This table gives 12 crystals of three elements with their formation energy and volume per atom, calculated in UPET with PET-OMAD-S+D3(BJ).

```
crystal   structure  formation energy (eV/atom)  volume per atom (Å³)
Si5PbC6          Cm                        0.11                  11.3
ScAl2N3          Cm                       -1.60                  11.3
GaIn2N3      Cmc2_1                       -0.27                  13.7
ScIn2N3      Cmc2_1                       -0.65                  14.7
W3SeS5           Cm                       -0.95                  16.9
W2SeS3       Pmn2_1                       -0.91                  17.2
NaLi2Bi     Heusler                       -0.58                  19.0
Cu4Br3Cl      P-43m                       -0.32                  20.2
CaMg2Cl6       C2/m                       -2.17                  22.6
As2Te2Se       R-3m                       -0.07                  24.1
YAgSe2         P3m1                       -1.16                  24.3
Cd3Te2Se     P6_3mc                       -0.32                  31.0
```

No clear relation between formation energy and volume per atom shows in this table. Crystals that contain nitrogen (3 of them) average 13.2 Å³ in volume per atom. The others average 20.7 Å³.